**Crystals that contain chromium: Fermi velocities**

The following table gives Fermi velocities for 6 crystals that contain chromium. These are calculated values, obtained with VASP 6.6.1 at the rVV10 level. Unlike the other columns, the mean atomic mass is fixed by the formula and not calculated.

```
crystal  structure  mean atomic mass (u)  mean Fermi velocity (×10⁵ m/s)
CrTe2    CdI2 type                 102.4                            5.12
CrTe2        P-3m1                 102.4                            5.05
CrSe2        P-3m1                  70.0                            3.71
VCrP2         Imm2                  41.2                            2.73
CrS2     CdI2 type                  38.7                            2.73
CrBN2        P-6m2                  22.7                            1.55
```

The Fermi velocity ranges from 1.55 ×10⁵ m/s for CrBN2 to 5.12 ×10⁵ m/s for CrTe2 (CdI2 type). The data suggest that the mean atomic mass is generally higher for crystals with a higher Fermi velocity.